# Data memo: elastic constant C44, c-axis product of resistivity and mean free path, maximum zone-centre phonon frequency without LO shift and c-axis Drude plasma energy of crystals of three elements

Below are calculated values of elastic constant C44, c-axis product of resistivity and mean free path, maximum zone-centre phonon frequency without LO shift and c-axis Drude plasma energy for 10 crystals of three elements. All calculations used r2SCAN in the unnamed plane-wave code.

| crystal | structure | C44 (GPa) | c-axis product of resistivity and mean free path (×10⁻¹⁶ Ω m²) | max. phonon at Γ, no LO shift (cm⁻¹) | c-axis Drude plasma energy (eV) |
|---|---|---|---|---|---|
| Cu2PtW | P4/mmm | 39.61 | 15.55 | 198 | 3.46 |
| WMoGe | R3m | 40.70 | 16.46 | 240 | 3.37 |
| Cu2AgRu | P3m1 | 41.43 | 13.55 | 241 | 5.05 |
| TaMoN | R3m | 45.50 | 9.87 | 622 | 4.49 |
| TaWGe | P3m1 | 91.74 | 11.42 | 256 | 5.06 |
| Ti2TaRu3 | P4/mmm | 95.42 | 20.38 | 313 | 3.52 |
| Ta2CuRu | I4/mmm | 108.87 | 8.49 | 223 | 5.54 |
| Mo2AsP | P-6m2 | 165.71 | 9.29 | 415 | 5.91 |
| AlCo2Mo | P4/mmm | 185.15 | 14.18 | 366 | 4.44 |
| NbW2C3 | P-6m2 | 202.29 | 39.79 | 714 | 2.00 |

The extremes of maximum zone-centre phonon frequency without LO shift are 714 cm⁻¹ for NbW2C3 and 198 cm⁻¹ for Cu2PtW. Sorting by maximum zone-centre phonon frequency without LO shift shows a tendency: a higher maximum zone-centre phonon frequency without LO shift is usually paired with a higher elastic constant C44. Compare TaMoN and Ta2CuRu. The maximum zone-centre phonon frequency without LO shift is 622 cm⁻¹ for TaMoN and 223 cm⁻¹ for Ta2CuRu, and the elastic constant C44 is 45.50 GPa for TaMoN and 108.87 GPa for Ta2CuRu. The crystal with the higher maximum zone-centre phonon frequency without LO shift thus has the lower elastic constant C44, against the tendency. For the 3 crystals that contain copper, the mean maximum zone-centre phonon frequency without LO shift is 221 cm⁻¹, compared with 418 cm⁻¹ for the others.